**Table of mean nearest-neighbour distance and layer spacing for sheets that contain molybdenum**

Calculations with rev-vdW-DF2 in VASP 6.6.1 give the mean nearest-neighbour distance and layer spacing for each of the 10 sheets that contain molybdenum in the table.

\begin{tabular}{lrrr}
\hline
crystal & form & mean nearest-neighbour distance (Å) & layer spacing (Å) \\
\hline
ReMoSe4 & 2 layers & 2.522 & 6.57 \\
WMoO6 & 3 layers & 1.811 & 7.40 \\
MoPI & 4 layers & 2.565 & 6.31 \\
W2MoSe2S4 & 2 layers & 2.438 & 6.32 \\
MoSn2S6 & 2 layers & 2.467 & 5.71 \\
WMoTe2Se2 & 2 layers & 2.604 & 6.97 \\
MoSeS & 3 layers & 2.449 & 6.38 \\
MoS2 & 2 layers & 2.409 & 6.19 \\
MoTeS & 4 layers & 2.529 & 6.60 \\
ZrMoTe2Se2 & 2 layers & 2.668 & 7.14 \\
\hline
\end{tabular}

Comparing the layer spacing with the mean nearest-neighbour distance, no clear pattern appears in these data.